**Mean nearest-neighbour distance and band gap of crystals with the cubic perovskite structure**

This table gives calculated values of the mean nearest-neighbour distance and band gap for 14 crystals with the cubic perovskite structure. The calculations used SCAN as implemented in GPAW 26.7.0.

```
crystal  mean nearest-neighbour distance (Å)  band gap (eV)
NaZnH3                                1.9607          0.000
LaAlO3                                2.0525          3.999
SrTiO3                                2.1167          2.309
KTaO3                                 2.1569          2.586
BaNbO3                                2.2177          0.000
SrZrO3                                2.2378          3.960
BaScO3                                2.2607          0.000
BaZrO3                                2.2719          3.749
CsScCl3                               2.7764          0.000
CsGeBr3                               2.9997          0.667
CsPbCl3                               3.0543          2.264
CsSnBr3                               3.1559          0.668
CsPbBr3                               3.2042          1.868
CsPbI3                                3.4210          1.512
```

The largest mean nearest-neighbour distance in the table belongs to CsPbI3 (3.4210 Å), the smallest to NaZnH3 (1.9607 Å). Knowing the mean nearest-neighbour distance of a crystal in this table says little about its band gap. Although their mean nearest-neighbour distance is almost identical, at 2.2607 Å for BaScO3 and 2.2719 Å for BaZrO3, the two differ clearly in band gap, with 0.000 eV and 3.749 eV.